The table below lists density of states near the Fermi level and volume per atom for 20 crystals that contain aluminium, all calculated at the PBEsol level with GPAW.

```json
[
  {"crystal": "CaAlCuSb2 (P3m1)", "DOS within 0.2 eV of the Fermi level (states/eV per atom)": 0.11, "volume per atom (Å³)": 25.3},
  {"crystal": "SrAl2Ga2 (Imm2)", "DOS within 0.2 eV of the Fermi level (states/eV per atom)": 0.23, "volume per atom (Å³)": 21.3},
  {"crystal": "Al2Cu (antifluorite)", "DOS within 0.2 eV of the Fermi level (states/eV per atom)": 0.28, "volume per atom (Å³)": 15.7},
  {"crystal": "Al2Ga5Ge (P3m1)", "DOS within 0.2 eV of the Fermi level (states/eV per atom)": 0.29, "volume per atom (Å³)": 22.0},
  {"crystal": "TaAl2W3Mo2 (C2)", "DOS within 0.2 eV of the Fermi level (states/eV per atom)": 0.30, "volume per atom (Å³)": 15.4},
  {"crystal": "TiNbAl6 (Cmmm)", "DOS within 0.2 eV of the Fermi level (states/eV per atom)": 0.31, "volume per atom (Å³)": 15.7},
  {"crystal": "AlCu3 (Pmmn)", "DOS within 0.2 eV of the Fermi level (states/eV per atom)": 0.32, "volume per atom (Å³)": 12.1},
  {"crystal": "Al4Cu (I4/m)", "DOS within 0.2 eV of the Fermi level (states/eV per atom)": 0.36, "volume per atom (Å³)": 15.1},
  {"crystal": "Al3CuPtRu (Pmmm)", "DOS within 0.2 eV of the Fermi level (states/eV per atom)": 0.36, "volume per atom (Å³)": 16.0},
  {"crystal": "Al4CoNi2Ir (Pmmm)", "DOS within 0.2 eV of the Fermi level (states/eV per atom)": 0.45, "volume per atom (Å³)": 12.1},
  {"crystal": "TiAl3O6 (R3)", "DOS within 0.2 eV of the Fermi level (states/eV per atom)": 0.48, "volume per atom (Å³)": 9.1},
  {"crystal": "TiAlPtRu (P4mm)", "DOS within 0.2 eV of the Fermi level (states/eV per atom)": 0.51, "volume per atom (Å³)": 14.3},
  {"crystal": "Al4CoNi2Rh (Pmmm)", "DOS within 0.2 eV of the Fermi level (states/eV per atom)": 0.51, "volume per atom (Å³)": 12.1},
  {"crystal": "AlWN2 (P3m1)", "DOS within 0.2 eV of the Fermi level (states/eV per atom)": 0.67, "volume per atom (Å³)": 11.0},
  {"crystal": "Al2CoNi (P2/m)", "DOS within 0.2 eV of the Fermi level (states/eV per atom)": 0.72, "volume per atom (Å³)": 12.1},
  {"crystal": "TiAlMo (P3m1)", "DOS within 0.2 eV of the Fermi level (states/eV per atom)": 0.73, "volume per atom (Å³)": 15.7},
  {"crystal": "TiAl2Ni (Pmc2_1)", "DOS within 0.2 eV of the Fermi level (states/eV per atom)": 0.77, "volume per atom (Å³)": 14.1},
  {"crystal": "Cr3Al2WC2 (P3m1)", "DOS within 0.2 eV of the Fermi level (states/eV per atom)": 0.79, "volume per atom (Å³)": 11.5},
  {"crystal": "AlCo (P4/nmm)", "DOS within 0.2 eV of the Fermi level (states/eV per atom)": 0.85, "volume per atom (Å³)": 12.2},
  {"crystal": "AlCo4Mo (F-43m)", "DOS within 0.2 eV of the Fermi level (states/eV per atom)": 1.37, "volume per atom (Å³)": 11.5}
]
```

Among these crystals, CaAlCuSb2 has the largest volume per atom (25.3 Å³) and TiAl3O6 the smallest (9.1 Å³). Looking across the table, volume per atom tends to fall as density of states near the Fermi level rises, although the trend is not strict. Against this trend, TiAlMo has a higher density of states near the Fermi level than AlCu3 (0.73 states/eV per atom and 0.32 states/eV per atom), but its volume per atom of 15.7 Å³ is larger than the 12.1 Å³ of AlCu3. AlCo and TiAl3O6 also go against the tendency. Although the density of states near the Fermi level of AlCo is higher (0.85 states/eV per atom against 0.48 states/eV per atom), its volume per atom of 12.2 Å³ is larger than the 9.1 Å³ found for TiAl3O6. The 5 crystals that contain cobalt have a mean volume per atom of 12.0 Å³, and the others one of 15.6 Å³.